# Films that contain zinc: ionisation energy and minimum direct gap

Using HSE06@PBE in GPAW, ionisation energy and minimum direct gap were calculated for 15 films that contain zinc, and the table gives the results. All structures come from an earlier relaxation with r2SCAN, a different method.

<table>
<tr><th>crystal</th><th>crystal structure</th><th>film</th><th>ionisation energy (eV)</th><th>minimum direct gap (eV)</th></tr>
<tr><td>CaZnF4(001)</td><td>I4_1/a</td><td>5.5 Å</td><td>10.2</td><td>7.550</td></tr>
<tr><td>Zn2BeSeS2(11-20)</td><td>P3m1</td><td>7.5 Å</td><td>6.6</td><td>3.673</td></tr>
<tr><td>ZnSe(110)</td><td>zinc blende</td><td>6.0 Å</td><td>6.4</td><td>2.921</td></tr>
<tr><td>CdZnS2(11-20)</td><td>R3m</td><td>11.8 Å</td><td>6.7</td><td>2.809</td></tr>
<tr><td>ZnCd2TeSe2(11-20)</td><td>P3m1</td><td>4.4 Å</td><td>6.2</td><td>2.784</td></tr>
<tr><td>ZnO(100)</td><td>P4_2/mnm</td><td>11.0 Å</td><td>7.1</td><td>2.765</td></tr>
<tr><td>Zn2TeS(11-20)</td><td>R3m</td><td>8.1 Å</td><td>6.0</td><td>2.700</td></tr>
<tr><td>Zn2BeTeS2(010)</td><td>Imm2</td><td>5.9 Å</td><td>5.4</td><td>2.455</td></tr>
<tr><td>ZnCdSe2(11-20)</td><td>R3m</td><td>8.3 Å</td><td>6.3</td><td>2.424</td></tr>
<tr><td>Zn3TeSeS(100)</td><td>Imm2</td><td>6.1 Å</td><td>5.8</td><td>2.397</td></tr>
<tr><td>ZnCdTeSe(11-20)</td><td>R3m</td><td>6.5 Å</td><td>6.0</td><td>2.310</td></tr>
<tr><td>ZnCdHgTe3(010)</td><td>Imm2</td><td>4.5 Å</td><td>5.6</td><td>2.296</td></tr>
<tr><td>Mg2Zn4Te3S3(010)</td><td>Cm</td><td>18.5 Å</td><td>5.8</td><td>2.167</td></tr>
<tr><td>CaZn2P2(10-11)</td><td>P-3m1</td><td>9.2 Å</td><td>5.4</td><td>1.820</td></tr>
<tr><td>ZnSiP2(110)</td><td>I-42d</td><td>5.7 Å</td><td>6.0</td><td>0.906</td></tr>
</table>

Crystals with a higher ionisation energy mostly have a larger minimum direct gap as well, though not without exceptions. ZnSiP2(110) runs against this: its ionisation energy is higher than that of Zn2BeTeS2(010) (6.0 eV against 5.4 eV), yet its minimum direct gap, 0.906 eV, is smaller than the 2.455 eV of Zn2BeTeS2(010). CaZnF4(001) shows the largest minimum direct gap here (7.550 eV), ZnSiP2(110) the smallest (0.906 eV).